Results for crystals of space group P4/mmm: formation energy, volume per atom and maximum atomic spin moment

This table collects calculated values of formation energy, volume per atom and maximum atomic spin moment for 17 crystals of space group P4/mmm. The calculations used PBE as implemented in VASP 6.6.1.

```
crystal	formation energy (eV/atom)	volume per atom (Å³)	max. spin moment of an atom (μB)
V3Hg8Pd	0.28	20.3	2.69
Fe2CoAu	0.11	13.3	2.72
Ni7Cu19Ag2	0.05	12.0	0.00
CoNiB2	0.01	7.8	0.57
Mn3Zn2Al	-0.06	13.5	3.02
MnNi9Pt2	-0.08	12.0	3.38
AlNi6Ru	-0.16	11.6	1.30
Y5Co4Rh11C4	-0.40	14.2	0.40
TiAl4Ni15	-0.45	11.3	0.27
Lu2Ga8Ni	-0.46	17.8	0.00
Y4Ga16Co3	-0.51	17.6	0.00
CuSn3O4	-0.79	17.5	0.40
BaFe2SnO6	-1.47	11.9	2.85
NaTiNb2O6	-2.24	12.6	1.67
Ca2NbMnO6	-2.62	12.2	3.30
LaTiAl2O6	-2.78	10.3	0.99
Ca2TaVO6	-2.81	12.3	1.61
```

The formation energy and the volume per atom show no clear relation in this table.